Below are the change in volume per atom, substitution energy and distance to the site's neighbours for 12 point defects in crystals that contain tungsten. I obtained every value from SevenNet-l3i5+D3(BJ) calculations run in SevenNet.

| crystal | crystal structure | defect | change in volume (%) | substitution energy (eV) | mean distance to neighbours (Å) |
|---|---|---|---|---|---|
| WMoTe2S2 | P3m1 | P-doped, cell of 24 atoms | -2.098 | -0.414 | 2.4173 |
| W2Mo2Se7S | Pm | P-doped, cell of 24 atoms | -0.591 | 0.505 | 2.4190 |
| WMoTeS3 | P3m1 | V-doped, cell of 24 atoms | 0.319 | -0.203 | 2.5054 |
| WS2 | P6_3/mmc | Er-doped, cell of 24 atoms | 2.876 | -0.435 | 2.5517 |
| WMo3Se4S4 | R3m | Br-doped, cell of 24 atoms | 1.174 | 0.235 | 2.5630 |
| WSeS | P-6m2 | Br-doped, cell of 48 atoms | 0.201 | 0.304 | 2.5828 |
| W3MoS8 | Pmm2 | Br-doped, cell of 24 atoms | 1.095 | 0.843 | 2.5875 |
| W2Mo2Se3S5 | P3m1 | Sb-doped, cell of 36 atoms | 1.788 | 2.216 | 2.6953 |
| W3MoTe2Se6 | Pmm2 | Sb-doped, cell of 24 atoms | 0.076 | 0.606 | 2.7118 |
| WMoSe2S2 | P-6m2 | Sb-doped, cell of 24 atoms | 1.448 | 1.457 | 2.7354 |
| W4Te3Se5 | P3m1 | Sb-doped, cell of 36 atoms | -0.043 | 0.424 | 2.7481 |
| W2Mo2Te3S5 | P3m1 | Bi-doped, cell of 36 atoms | 0.591 | 0.709 | 3.1056 |

As far as I can see, the distance to the site's neighbours tends to follow the substitution energy: where the substitution energy is higher, the distance to the site's neighbours is usually larger too. The trend does not hold for Br-doped W3MoS8 and Sb-doped W4Te3Se5. Although the substitution energy of Br-doped W3MoS8 is higher (0.843 eV compared with 0.424 eV), its distance to the site's neighbours of 2.5875 Å is smaller than the 2.7481 Å of Sb-doped W4Te3Se5. Among these results, P-doped WMoTe2S2 has the smallest distance to the site's neighbours (2.4173 Å) and Bi-doped W2Mo2Te3S5 the largest distance to the site's neighbours (3.1056 Å).

For the defects, which are neutral, I give energies for atoms exchanged with the pure elements.